Using Tersoff as implemented in LAMMPS, the volume per atom and density were calculated for 16 crystals of two elements. The results are shown below. Keep in mind that the mean atomic mass needs no calculation of this kind, since the formula alone fixes it.

```
crystal  structure  volume per atom (Å³)  mean atomic mass (u)  density (g/cm³)
BeO       wurtzite                 7.415                  12.5              2.8
SiC           Amm2                10.820                  20.0              3.1
Si2C          C2/m                12.785                  22.7              3.0
SiO2        P3_121                13.738                  20.0              2.4
SiO2      P4_12_12                15.307                  20.0              2.2
Si7C            R3                15.551                  26.1              2.8
SiO2          C2/c                15.980                  20.0              2.1
SiO2          Ima2                18.765                  20.0              1.8
Si3Ge           Cc                18.955                  39.2              3.4
SiGe          Iba2                19.600                  50.4              4.3
Si7Ge         Amm2                20.333                  33.7              2.7
SiGe            R3                21.268                  50.4              3.9
SiGe        P6_3mc                21.270                  50.4              3.9
SiGe        P2_1/m                21.274                  50.4              3.9
Si3Ge5        Pmm2                21.600                  55.9              4.3
SiGe2         Imma                21.713                  57.8              4.4
```

Of the crystals in the table, SiGe2 has the largest volume per atom, 21.713 Å³, and BeO the smallest, 7.415 Å³. If we order the crystals by volume per atom, the mean atomic mass mostly increases along the list as well. Check SiO2 (C2/c) and Si2C for yourself. SiO2 (C2/c) has the larger volume per atom (15.980 Å³, against 12.785 Å³ for Si2C), yet its mean atomic mass (20.0 u) is lower than that of Si2C (22.7 u). The volume per atom is 18.765 Å³ for SiO2 (Ima2) and 18.955 Å³ for Si3Ge, nearly the same. The mean atomic mass, however, is 20.0 u for the first and 39.2 u for the second. The 8 crystals that contain germanium have a mean volume per atom of 20.752 Å³. The others have a mean of 13.795 Å³.